Calculated work function, density of states near the Fermi level and surface energy for films with (100) faces that contain carbon

The table lists the work function, density of states near the Fermi level and surface energy of 6 films with (100) faces that contain carbon. All values were calculated with PBEsol in GPAW.

| crystal | crystal structure | film | work function (eV) | DOS within 0.2 eV of the Fermi level (states/eV per atom) | surface energy (J/m²) |
|---|---|---|---|---|---|
| Si2Ge2SnC(100) | Imm2 | 5.4 Å | 4.7 | 0.3 | 0.8 |
| Hf4CN2(100) | I-4m2 | 4.5 Å | 3.1 | 0.4 | 1.8 |
| Hf6CN5(100) | C2/m | 20.3 Å | 2.3 | 0.3 | 1.6 |
| TaNbC2(100) | C2/m | 4.4 Å | 3.4 | 0.3 | 1.9 |
| Ti4CN(100) | I-4m2 | 4.2 Å | 3.6 | 0.8 | 2.0 |
| Ta2VC3(100) | Immm | 9.2 Å | 4.2 | 0.5 | 3.5 |

Ta2VC3(100) has the highest surface energy in the table, 3.5 J/m². Si2Ge2SnC(100) has the lowest surface energy, 0.8 J/m². In most cases a higher surface energy goes with a higher density of states near the Fermi level. This is a tendency, not a law. Not every pair fits. For TaNbC2(100) the surface energy is 1.9 J/m² and the density of states near the Fermi level is 0.3 states/eV per atom. For Hf4CN2(100) they are 1.8 J/m² and 0.4 states/eV per atom. The density of states near the Fermi level of TaNbC2(100) is lower, although its surface energy is higher.